Calculated lattice parameter a and formation energy of crystals of space group P6_3/mmc that contain nitrogen

For 12 crystals of space group P6_3/mmc that contain nitrogen, we worked out the lattice parameter a and formation energy. The method was r2SCAN, and the program was GPAW 26.7.0. The table shows the values.

| crystal | a (Å) | formation energy (eV/atom) |
|---|---|---|
| BeReN2 | 2.7383 | -0.14 |
| MgCrN2 | 2.7819 | -0.79 |
| ZnReN2 | 2.8002 | 0.08 |
| MgVN2 | 2.8706 | -1.13 |
| MgReN2 | 2.8977 | -0.43 |
| NbMoN2 | 2.8998 | -0.90 |
| MgMoN2 | 2.9090 | -1.06 |
| Ti2InN | 3.0721 | -1.21 |
| LuTaN2 | 3.1336 | -1.72 |
| YTaN2 | 3.1716 | -1.65 |
| AlN | 3.2935 | -1.49 |
| YN | 4.0130 | -1.88 |

In most cases, a larger lattice parameter a goes with a lower formation energy. There may be exceptions. Compare NbMoN2 with MgVN2. The lattice parameter a is larger for NbMoN2 (2.8998 Å) than for MgVN2 (2.8706 Å). But the formation energy of NbMoN2 (-0.90 eV/atom) is higher than that of MgVN2 (-1.13 eV/atom).

The same happens with AlN and LuTaN2. AlN has a larger lattice parameter a than LuTaN2, 3.2935 Å compared with 3.1336 Å. Its formation energy is higher, though: -1.49 eV/atom compared with -1.72 eV/atom. We split the table into two groups. The 3 crystals that contain rhenium have a mean lattice parameter a of 2.8121 Å. The others average 3.1272 Å. YN has the largest lattice parameter a in the table, at 4.0130 Å. BeReN2 has the smallest lattice parameter a, at 2.7383 Å. For lattice parameter a, MgCrN2 and ZnReN2 are almost equal (2.7819 Å and 2.8002 Å). For formation energy, they are clearly apart (-0.79 eV/atom and 0.08 eV/atom).